Crystals of space group P31m: Young's modulus and lattice parameter a

9 crystals of space group P31m, Young's modulus and lattice parameter a. All values calculated with PET-OMat-S+D3(BJ) in UPET 0.3.1.

```
crystal,Young's modulus (GPa),a (Å)
B6Sb5P,216,6.2228
Hf3SeS5,63,6.2824
Zn6TeS5,77,6.7220
Mg5Cd6HgTe6S6,34,7.5070
Al3Tl3Sb2AsP3,67,7.3594
Hf3Se5S,69,6.4167
Cd6TeS5,41,7.3169
Zn6P3Br2Cl,37,6.8802
Hg6TeS5,33,7.3744
```

The highest Young's modulus belongs to B6Sb5P, at 216 GPa. The lowest belongs to Hg6TeS5, at 33 GPa. As a tendency, Young's modulus is lower in crystals whose lattice parameter a is larger.

Against the tendency: lattice parameter a 6.7220 Å for Zn6TeS5 and 6.2824 Å for Hf3SeS5, Young's modulus 77 GPa and 63 GPa. The Young's modulus of Zn6TeS5 is thus higher despite its larger lattice parameter a. Likewise, Al3Tl3Sb2AsP3 has a larger lattice parameter a than Zn6P3Br2Cl (7.3594 Å against 6.8802 Å) and still a higher Young's modulus (67 GPa against 37 GPa). Young's modulus decreases at every step down the group in the series Zn6TeS5 77 GPa, Cd6TeS5 41 GPa, Hg6TeS5 33 GPa. Mean Young's modulus: 53 GPa for the 6 crystals that contain sulfur, 107 GPa for the rest.